# Data brief: ionisation energy and electron affinity of films with (11-20) faces that contain phosphorus

The table lists ionisation energy and electron affinity for 10 films with (11-20) faces that contain phosphorus. All values were calculated with PBE+D3 in CP2K 2026.2. Before these calculations, each structure was relaxed with PBE.

\begin{tabular}{lrrrr}
\hline
crystal & crystal structure & film & ionisation energy (eV) & electron affinity (eV) \\
\hline
Li3P(11-20) & P6\_3/mmc & 4.2 Å & 3.246 & 2.349 \\
CaGa2P2(11-20) & P6\_3/mmc & 7.7 Å & 3.652 & 3.560 \\
Ga4SbAsP2(11-20) & R3m & 10.2 Å & 4.773 & 4.072 \\
In3Sb2P(11-20) & P3m1 & 4.5 Å & 4.980 & 3.673 \\
Ga2SbP(11-20) & P3m1 & 6.2 Å & 5.011 & 4.602 \\
ZnSiAsP(11-20) & R3m & 5.8 Å & 5.014 & 4.932 \\
Ga5SbAs2P2(11-20) & R3m & 6.1 Å & 5.071 & 4.698 \\
Ga2AsP(11-20) & R3m & 8.0 Å & 5.196 & 3.993 \\
Al2Ga3As3P2(11-20) & R3m & 6.0 Å & 5.358 & 4.951 \\
Mg2PBr(11-20) & R3m & 12.7 Å & 5.374 & 4.477 \\
\hline
\end{tabular}

The ionisation energy and the electron affinity tend to rise together. Crystals with a higher ionisation energy mostly have a larger electron affinity. The trend fails for Ga2AsP(11-20) and Ga2SbP(11-20). By ionisation energy, Ga2AsP(11-20) is ahead: 5.196 eV against 5.011 eV. By electron affinity, the result is smaller for Ga2AsP(11-20): 3.993 eV against 4.602 eV. One more case is Mg2PBr(11-20) against ZnSiAsP(11-20). For ionisation energy, Mg2PBr(11-20) has 5.374 eV and ZnSiAsP(11-20) has 5.014 eV. For electron affinity, Mg2PBr(11-20) has 4.477 eV and ZnSiAsP(11-20) has 4.932 eV. Mg2PBr(11-20) thus combines the higher ionisation energy with the smaller electron affinity. Mg2PBr(11-20) has the highest ionisation energy in the table: 5.374 eV. Li3P(11-20) has the lowest: 3.246 eV. By ionisation energy, In3Sb2P(11-20) and ZnSiAsP(11-20) are almost equal, at 4.980 eV and 5.014 eV. By electron affinity, they are not, at 3.673 eV and 4.932 eV.